For 6 crystals that contain manganese we collect here the maximum atomic spin moments, obtained from calculations with PBEsol+U in FLEUR. All structures were first relaxed with PBEsol and then used as they were. The mean atomic mass is included for reference. It comes from the formula, not from the calculations.

```
crystal  structure  max. spin moment of an atom (μB)  mean atomic mass (u)
CaMnO3      I4/mcm                              2.70                 28.60
MnCdO3      I4/mcm                              2.76                 43.07
Na2MnF4     I4/mmm                              4.41                 25.27
Rb2MnF4     I4/mmm                              4.42                 43.12
MnO           R-3m                              4.43                 35.47
MnF2        rutile                              4.55                 30.98
```

In this table, the maximum atomic spin moment and the mean atomic mass show no clear relation to each other. Of the crystals in the table, MnF2 has the largest maximum atomic spin moment, at 4.55 μB, and CaMnO3 the smallest, at 2.70 μB.